A survey of films that contain gallium by calculated ionisation energy, electron affinity and minimum direct gap

In what follows, 9 films that contain gallium are compared by their ionisation energy, electron affinity and minimum direct gap, all calculated with LDA in VASP 6.6.1. Before these calculations, the structures were relaxed with another method, r2SCAN.

```
crystal            crystal structure    film  ionisation energy (eV)  electron affinity (eV)  minimum direct gap (eV)
Al4GaSb5(010)                   Imm2  10.9 Å                    4.96                     4.4                    1.060
AlGa2Sb2As(11-20)               P3m1   8.5 Å                    4.98                     4.2                    0.874
Ga5AsP3N(100)                   Imm2   7.5 Å                    5.15                     4.7                    0.415
Ga2In3As5(100)                  Imm2   8.4 Å                    5.15                     4.2                    0.909
AlGa3PN3(010)                     Cm   8.3 Å                    5.31                     4.1                    1.189
Al2GaAs3(11-20)                 P3m1  10.1 Å                    5.39                     4.6                    1.081
Ga2PN(11-20)                     R3m   7.0 Å                    5.51                     4.6                    1.012
GaTlTe2(100)                  I4/mcm  12.5 Å                    5.57                     4.9                    0.665
Al2GaIn2P5(11-20)                R3m   6.0 Å                    5.66                     5.1                    0.625
```

Crystals with a higher ionisation energy mostly have a larger electron affinity as well. An exception appears with AlGa3PN3(010) and Al4GaSb5(010). Although AlGa3PN3(010) has the higher ionisation energy (5.31 eV against 4.96 eV), its electron affinity of 4.1 eV is smaller than the 4.4 eV of Al4GaSb5(010). On average, the ionisation energy is 5.17 eV for the 4 crystals that contain arsenic, against 5.40 eV for the rest. The ionisation energy ranges from 4.96 eV for Al4GaSb5(010) to 5.66 eV for Al2GaIn2P5(11-20).